For 6 films that contain magnesium, the maximum atomic spin moment, work function and mean nearest-neighbour distance were calculated with PBE using the unnamed plane-wave code, and the results are given below.

```
crystal             crystal structure                     film  max. spin moment of an atom (μB)  work function (eV)  mean nearest-neighbour distance (Å)
Mg2Ti2TlAg2Pb(110)                  –  10 Å, Pb at the surface                               0.7                3.98                                 2.86
Mg2Ti2GaTlAg2(110)                  –  10 Å, Ga at the surface                               0.7                4.05                                 2.82
Mg2Ti2InTlAg2(110)                  –  10 Å, In at the surface                               0.8                4.09                                 2.86
MgCuO3(0001)                      R-3                    4.6 Å                               0.4                4.44                                 1.93
MgCoCu4O6(100)                      –   8 Å, Mg at the surface                               2.3                4.75                                 1.90
Mg3Zn4Cu2O9(010)                    –  15 Å, Cu at the surface                               0.5                5.69                                 1.95
```

The maximum atomic spin moment does not follow the work function in any clear way for these crystals.